# Mean nearest-neighbour distance and work function across single layers that contain chlorine

The table collects PBEsol results from VASP for the mean nearest-neighbour distance and work function of 11 single layers that contain chlorine.

```
crystal        mean nearest-neighbour distance (Å)  work function (eV)
MgCuCl4                                      2.356                6.49
CuCl2                                        2.259                6.36
VFeCl6                                       2.329                6.15
CoCl2                                        2.383                6.01
CrRuCl6                                      2.327                6.00
VCrCl6                                       2.329                5.79
TiFeCl6                                      2.356                5.69
CoPd5Cl2                                     2.568                5.43
Mg2Fe2I5BrCl2                                2.629                5.00
ZrHfSb2ICl                                   2.717                4.62
ZrHfBi2ICl                                   2.754                4.38
```

The mean nearest-neighbour distance mostly decreases as the work function increases: a larger work function usually comes with a smaller mean nearest-neighbour distance. Compared with CrRuCl6, MgCuCl4 has a larger work function (6.49 eV against 6.00 eV) but a larger mean nearest-neighbour distance (2.356 Å against 2.327 Å), contrary to the trend. MgCuCl4 has the largest work function in the table (6.49 eV), and ZrHfBi2ICl has the smallest work function (4.38 eV).